### A comparison of volumes per atom across crystals that contain rubidium

For this report I calculated the volumes per atom of 17 crystals that contain rubidium, using WC in GPAW, and the results are gathered in the table below. Unlike the other columns, the mean atomic mass comes straight from the formula rather than from the calculations.

```
crystal	structure	volume per atom (Å³)	mean atomic mass (u)
Rb2PdBr6	Fm-3m	30.7	84.1
RbHgF3	cubic perovskite	18.8	68.6
RbBiS2	R-3m	28.0	89.6
Rb2SiF6	Fm-3m	16.8	34.8
Rb2KBiF6	Fm-3m	21.5	53.3
RbLaS2	R-3m	29.7	72.1
Rb2PdCl6	Fm-3m	26.5	54.5
Rb3BrO	Pm-3m	32.5	70.5
RbNbO3	cubic perovskite	13.0	45.3
Rb2KScF6	Fm-3m	18.3	36.9
Rb2TeBr6	Fm-3m	34.4	86.4
Rb2CdHgF6	Fm-3m	18.0	59.8
RbBrO3	R3m	17.9	42.7
RbBiTe2	R-3m	37.7	137.4
RbMnBi	P4/nmm	32.8	116.5
RbBi2	cubic Laves	36.2	167.8
Rb2PtSi2	P-3m1	39.9	84.4
```

The volume per atom ranges from 13.0 Å³ for RbNbO3 up to 39.9 Å³ for Rb2PtSi2. The data suggest that the volume per atom tends to increase with the mean atomic mass, even if not every crystal follows this. RbBiS2 and Rb3BrO are a case where the tendency fails, since RbBiS2 has the higher mean atomic mass (89.6 u compared with 70.5 u) but a volume per atom that is smaller (28.0 Å³ compared with 32.5 Å³). A further exception is found with RbMnBi and Rb2PtSi2. Here RbMnBi has the higher mean atomic mass (116.5 u against 84.4 u), yet its volume per atom is smaller than that of Rb2PtSi2 (32.8 Å³ against 39.9 Å³). If the table is split into the 5 crystals that contain fluorine and the remainder, the mean volume per atom is 18.7 Å³ for the first group and 29.9 Å³ for the second.